Calculated mean nearest-neighbour distance and density for crystals of space group P6/mmm that contain boron

In this example, SevenNet and SevenNet-0 were used to calculate the mean nearest-neighbour distance and density for 9 crystals of space group P6/mmm that contain boron, and the results are collected in the table below. Unlike the other columns, the mean atomic mass comes from the formula alone, not from the calculations.

```
crystal	mean atomic mass (u)	mean nearest-neighbour distance (Å)	density (g/cm³)
LuRh3B2	84	2.3518	10.637
LaRh3B2	78	2.3889	9.326
HfB2	67	2.0491	11.117
NbB2	38	2.0172	6.774
ZrB2	38	2.0752	6.032
FeB2	26	1.9130	5.968
CrB2	25	1.9010	5.314
VB2	24	1.9204	5.108
TiB2	23	1.9626	4.477
```

Looking down the column, LaRh3B2 has the largest mean nearest-neighbour distance in the table (2.3889 Å), while CrB2 has the smallest (1.9010 Å). Next, compare mean atomic mass and mean nearest-neighbour distance. In this table, a higher mean atomic mass usually goes along with a larger mean nearest-neighbour distance. Looking closely, FeB2 and TiB2 do not fit the pattern. The mean atomic mass is 26 u for FeB2 and 23 u for TiB2, while the mean nearest-neighbour distance is 1.9130 Å for FeB2 and 1.9626 Å for TiB2, so the mean nearest-neighbour distance of FeB2 is smaller.